Computed band gaps across crystals that contain oxygen

For 14 crystals that contain oxygen, the table gives band gaps. The values come from RPBE calculations that I run in SIESTA. Before these calculations, PBE serves to relax the crystal structures. The mean atomic mass is not a calculated result. It follows from the formula alone.

```
crystal	band gap (eV)	mean atomic mass (u)
ZrHfSi2O8 (Pm)	4.131	37.82
BaCaZr2O6 (P4/mmm)	3.195	45.59
La2LuTaO7 (Cmmm)	3.120	67.79
Sr2ZrSnO6 (Amm2)	2.257	48.12
HfTi3O8 (P2/m)	1.926	37.51
NbVO5 (Cm)	1.774	31.98
TiMnO3 (R-3)	1.484	30.16
Li2MgMn3O8 (R-3m)	1.115	23.64
HfRuPb2O6 (P4mm)	0.000	79.00
ZrHfNb2O8 (Pm)	0.000	48.63
BaSrTa2O6 (P4/mmm)	0.000	68.28
YAlPdO4 (I4mm)	0.000	40.90
BaSrNb2O6 (P4/mmm)	0.000	50.68
Mg5CuO6 (P2/m)	0.000	23.42
```

Of the crystals in the table, 4 contain zirconium. Their mean band gap is 2.396 eV, against 0.942 eV for the others. The band gap tells you little about the mean atomic mass here. The two show no clear link in this table.

Band gaps from RPBE usually come out smaller than measured ones.